What follows is a table of mean nearest-neighbour distance, work function and surface energy for 10 films with (100) faces, all of it calculated with PBEsol in VASP 6.6.1.

```
crystal        crystal structure    film  mean nearest-neighbour distance (Å)  work function (eV)  surface energy (J/m²)
NiSi(100)                   Pmmn   5.9 Å                               2.2926                 5.0                    1.8
OsSb2(100)                  Pnnm  14.9 Å                               2.5907                 4.6                    2.1
HfTa2O6(100)              I4/mmm   5.3 Å                               2.0899                 3.0                    1.7
K2Au3(100)                  Immm   9.7 Å                               2.9323                 3.0                    0.4
RuP2(100)                   Pnnm   7.7 Å                               2.2389                 5.0                    2.7
Fe3Ni2(100)                 C2/m   5.7 Å                               2.3293                 4.7                    2.5
Hf2SiC(100)                 Imm2   6.2 Å                               2.1662                 3.9                    2.0
CeIr2Si2(100)             I4/mmm   6.1 Å                               2.5034                 4.3                    2.2
CePt2Si2(100)             P4/nmm   6.3 Å                               2.5324                 4.2                    1.6
YRh2Si2(100)              I4/mmm   4.0 Å                               2.4301                 4.4                    2.1
```

Crystals with a larger work function mostly turn out to have a higher surface energy as well. The rule does not hold for NiSi(100) compared with CeIr2Si2(100). Its work function is larger (5.0 eV versus 4.3 eV), but its surface energy is lower (1.8 J/m² versus 2.2 J/m²).